The table below lists the Poisson's ratio, volume per atom, elastic constant C33 and Debye temperature of 10 crystals that contain ruthenium, all of which I calculated with PET-OMat-S in UPET 0.3.1.

```
crystal             Poisson's ratio  volume per atom (Å³)  C33 (GPa)  elastic Debye temperature (K)
FeRuBi2O6 (R3)               0.3560                 13.23      104.3                          281.1
Al4CuRu (R-3m)               0.3657                 16.62      163.4                          343.2
Ni2PdRu2Si10 (R3m)           0.4169                 14.68      175.6                          301.5
Co2RhRu (P4/mmm)             0.2156                 12.29      282.4                          475.2
ZrRu2Si2 (I4/mmm)            0.3163                 15.70      283.6                          431.6
K2RuMoO6 (P4/mmm)            0.2389                 12.24      326.6                          638.8
Sc5RuN6 (P-3m1)              0.2720                 11.15      334.9                          696.2
TaRhRu2 (P4/mmm)             0.2997                 14.77      337.8                          398.6
Ru4SbP (P4mm)                0.3607                 15.53      358.7                          326.7
RuWN (P4/nmm)                0.3125                 11.65      473.8                          460.0
```

As far as I can see, the Poisson's ratio tends to be lower where the Debye temperature is higher, with some exceptions. An example that breaks the pattern is Al4CuRu compared with FeRuBi2O6. Its Debye temperature (343.2 K) is higher than that of FeRuBi2O6 (281.1 K), and still its Poisson's ratio (0.3657) is higher than the 0.3560 of FeRuBi2O6. I found the highest Debye temperature for Sc5RuN6, at 696.2 K, while the lowest belongs to FeRuBi2O6, at 281.1 K.